# Density and lattice parameter a of crystals with the spinel structure

For each of 11 crystals with the spinel structure, the table gives density and lattice parameter a. These are MACE-MPA-0 results obtained with MACE.

```
crystal   density (g/cm³)   a (Å)
Mn2ZnSe4             5.35  10.685
In2FeS4              4.53  10.664
V2ZnSe4              5.33  10.637
ZnCr2Se4             5.41  10.600
V2CuS4               4.07   9.862
Co2NiS4              4.94   9.358
ZnIn2O4              6.44   9.046
Ga2CoO4              5.73   8.475
ZnGa2O4              5.90   8.460
Cr2CuO4              5.16   8.417
ZnAl2O4              4.45   8.178
```

Sorting by density gives no clear pattern in lattice parameter a. The largest lattice parameter a belongs to Mn2ZnSe4, at 10.685 Å. The smallest belongs to ZnAl2O4, at 8.178 Å. The density of In2FeS4 (4.53 g/cm³) is close to that of ZnAl2O4 (4.45 g/cm³). Their lattice parameters a differ clearly: 10.664 Å against 8.178 Å. Mean lattice parameter a: 8.515 Å for the 5 crystals that contain oxygen, 10.301 Å for the rest.